We calculate the transverse speed of sound, shear modulus and bulk modulus of 11 crystals of space group C2/m that contain nickel with MEAM in LAMMPS, and the following table reports the results.

| crystal | transverse speed of sound (km/s) | shear modulus (GPa) | bulk modulus (GPa) |
|---|---|---|---|
| CoNi5 | 3.236 | 93 | 195 |
| FeNi4 | 3.045 | 80 | 182 |
| CoNi6 | 3.233 | 93 | 196 |
| Co3Ni2 | 3.128 | 87 | 201 |
| MnFe3Ni8 | 3.091 | 81 | 179 |
| Ni3Cu4 | 2.751 | 68 | 162 |
| Fe5Ni | 2.958 | 70 | 172 |
| Ni5Pd2 | 2.682 | 71 | 188 |
| Ni2Cu3 | 2.728 | 67 | 161 |
| MnCoNi6 | 3.063 | 81 | 188 |
| Fe3CoNi8 | 3.295 | 93 | 190 |

Crystals with a higher transverse speed of sound mostly have a higher shear modulus as well. Compare Ni3Cu4 with Ni5Pd2. The transverse speed of sound of Ni3Cu4 is higher (2.751 km/s against 2.682 km/s), while its shear modulus is lower (68 GPa against 71 GPa).

The mean transverse speed of sound is 3.191 km/s among the 5 crystals that contain cobalt and 2.876 km/s among the others. Among these crystals, Fe3CoNi8 has the highest transverse speed of sound, 3.295 km/s, and Ni5Pd2 the lowest, 2.682 km/s.